For each of 14 crystals of three elements, the table lists the mean nearest-neighbour distance, density and band gap. These are computed values, obtained with r2SCAN+D3(BJ) as implemented in VASP 6.6.1.

```
crystal          mean nearest-neighbour distance (Å)  density (g/cm³)  band gap (eV)
H3CCl (P2_1/c)                                 1.226             1.39           5.85
W2Se3S (R3m)                                   2.475             8.84           1.12
TaMo3S8 (Pmm2)                                 2.411             5.52           0.00
GaBAs2 (R3m)                                   2.171             5.34           0.65
ZrHf3Se8 (P2/m)                                2.663             6.91           0.74
In3SbTe6 (R3m)                                 2.950             6.48           0.00
TiWS4 (Cm)                                     2.402             5.43           0.00
CdH2O2 (P-3m1)                                 1.236             4.99           2.25
Pt3SnS8 (P-3m1)                                2.406             6.73           1.02
MoSn3S8 (P-6m2)                                2.551             4.60           0.00
TaPt2Te6 (C2/m)                                2.713             9.19           0.00
GaSeBr7 (Pc)                                   2.339             3.87           2.41
CuGeO3 (Pmma)                                  1.792             5.24           0.94
TaTeS (P-6m2)                                  2.636             8.25           0.00
```

As a rule, the band gap is smaller where the mean nearest-neighbour distance is larger, though the rule is not strict. Compare ZrHf3Se8 with TiWS4. The mean nearest-neighbour distance of ZrHf3Se8 is larger (2.663 Å against 2.402 Å), while its band gap is larger (0.74 eV against 0.00 eV), contrary to the tendency.

Likewise, W2Se3S does not follow the tendency when set beside GaBAs2. Although W2Se3S has a larger mean nearest-neighbour distance than GaBAs2 (2.475 Å and 2.171 Å), its band gap is larger, at 1.12 eV against 0.65 eV for GaBAs2. Although H3CCl and CdH2O2 agree closely in mean nearest-neighbour distance (1.226 Å, 1.236 Å), they differ clearly in band gap (5.85 eV, 2.25 eV).